### Formation energy, density and volume per atom across crystals that contain arsenic

Here 17 crystals that contain arsenic appear with their formation energy, density and volume per atom, each computed with PBEsol using the unnamed code.

| crystal | structure | formation energy (eV/atom) | density (g/cm³) | volume per atom (Å³) |
|---|---|---|---|---|
| Ba2Hg3As2O2 | I4/mmm | -0.9839 | 9.1 | 21.434 |
| GaInSbAs | Cm | -0.1194 | 5.6 | 28.389 |
| Ga2AsP | F-43m | -0.3527 | 4.8 | 21.346 |
| Al3As2P | P3m1 | -0.4777 | 3.3 | 22.017 |
| Al3InAs4 | Cm | -0.3588 | 4.3 | 24.051 |
| In6SbAs2P3 | P31m | -0.1526 | 5.3 | 27.713 |
| BaMg2As2 | P-3m1 | -0.9542 | 4.2 | 26.395 |
| LaMnBiAs | I4/mmm | -0.6230 | 8.5 | 23.341 |
| Al3Ga5InSb3As6 | P31m | -0.2404 | 5.0 | 25.214 |
| Al3Ga4InSb4As4 | Pm | -0.1914 | 5.0 | 26.338 |
| Ga3In3Sb2As2P2 | Pmn2_1 | -0.1638 | 5.3 | 26.327 |
| Li2Mg2BiAs | P4mm | -0.5119 | 4.8 | 20.029 |
| Ga3AsP2 | Cmc2_1 | -0.3645 | 4.6 | 20.899 |
| Al5GaIn2As8 | I-4m2 | -0.3506 | 4.5 | 24.026 |
| Ga7SbAs8 | Pm | -0.1764 | 5.3 | 23.805 |
| AlGa2In3As2P4 | Cm | -0.2883 | 4.6 | 23.506 |
| NdFeAsO | P4/nmm | -1.7995 | 7.8 | 15.431 |

Sorting by the density leaves the formation energy without any clear pattern. Al3As2P shows the lowest density, 3.3 g/cm³, and Ba2Hg3As2O2 the highest, 9.1 g/cm³.